**Computed values: mean nearest-neighbour distance, density, formation energy and minimum direct gap of crystals of space group R3m**

Here are 12 crystals of space group R3m. For each one the table gives the mean nearest-neighbour distance, density, formation energy and minimum direct gap. These are calculated values, from PBE+D3(BJ) runs in VASP.

```
crystal,mean nearest-neighbour distance (Å),density (g/cm³),formation energy (eV/atom),minimum direct gap (eV)
Bi2Sb2Te3Se3,2.98,7.15,-0.27,0.2
Sc2Te2Se,2.77,5.23,-1.33,1.0
CaMgPCl,2.68,2.41,-1.45,2.0
In2BrN,2.54,5.65,-0.09,0.6
Ga4Se3S,2.44,4.81,-0.59,0.9
GaInAsP,2.43,4.97,-0.25,0.3
MgZnBrN,2.29,5.13,-0.69,1.2
CaMg2HgO4,2.23,6.26,-2.17,1.4
LiGaNCl,2.13,3.97,-0.92,2.4
SiPbCS,2.03,5.34,0.40,0.5
TaVMo2O11,1.78,4.47,-2.21,1.3
LiHO,1.30,1.78,-1.58,5.0
```

Crystals with a higher formation energy tend to have a smaller minimum direct gap. The rule is not strict. Compare LiGaNCl and TaVMo2O11. LiGaNCl has the higher formation energy, −0.92 eV/atom against −2.21 eV/atom. But its minimum direct gap, 2.4 eV, is larger than the 1.3 eV of TaVMo2O11. Of all the crystals here, SiPbCS has the highest formation energy: 0.40 eV/atom. At the other end sits TaVMo2O11, with −2.21 eV/atom. For the 3 crystals that contain oxygen, the formation energy averages −1.99 eV/atom. For all the others it averages −0.58 eV/atom.